Crystals that contain boron: computed density and volume per atom

We calculated the density and volume per atom of 17 crystals that contain boron. The method was PET-OMAD-S, and the program was UPET. The results are in the table. We did not calculate the mean atomic mass. We read it off the chemical formula.

```
crystal           mean atomic mass (u)  density (g/cm³)  volume per atom (Å³)
In2BAs3 (P3m1)                    77.5            5.547                23.210
GaBSbAs (P3m1)                    69.3            5.877                19.581
InBP2 (R3m)                       46.9            4.386                17.753
InBP2 (P3m1)                      46.9            4.423                17.605
GaBAsP (R3m)                      46.6            4.665                16.591
KAu2BN2 (I4/mmm)                  78.6            8.791                14.854
B3SbP2 (P3m1)                     36.0            4.421                13.531
Ta4BC (P4/nbm)                   124.4           15.881                13.011
B8SbAsP6 (Amm2)                   29.3            3.911                12.447
B3BiO6 (C2)                       33.7            4.812                11.644
Al4GaIn2BN8 (Cm)                  33.1            4.952                11.111
LiB (P6_3/mmc)                     8.9            1.384                10.645
B5P3N2 (R3m)                      17.5            3.127                 9.293
GaInB2N4 (I-4)                    32.8            6.104                 8.916
B2PN (Cm)                         16.7            3.198                 8.645
TiB2 (P6/mmm)                     23.2            4.593                 8.374
ZrB12 (Fm-3m)                     17.0            3.671                 7.687
```

Of all the crystals, In2BAs3 reached the largest volume per atom: 23.210 Å³. ZrB12 had the smallest volume per atom: 7.687 Å³. We saw a tendency in the table. Where the mean atomic mass was higher, the volume per atom was mostly larger too. Compare Ta4BC with InBP2 (R3m). The mean atomic mass of Ta4BC was 124.4 u, that of InBP2 (R3m) was 46.9 u. The volume per atom came to 13.011 Å³ and 17.753 Å³. So the volume per atom of Ta4BC was smaller, against the tendency. The mean atomic mass was almost equal for In2BAs3 (77.5 u) and KAu2BN2 (78.6 u). The volume per atom was not: 23.210 Å³ and 14.854 Å³.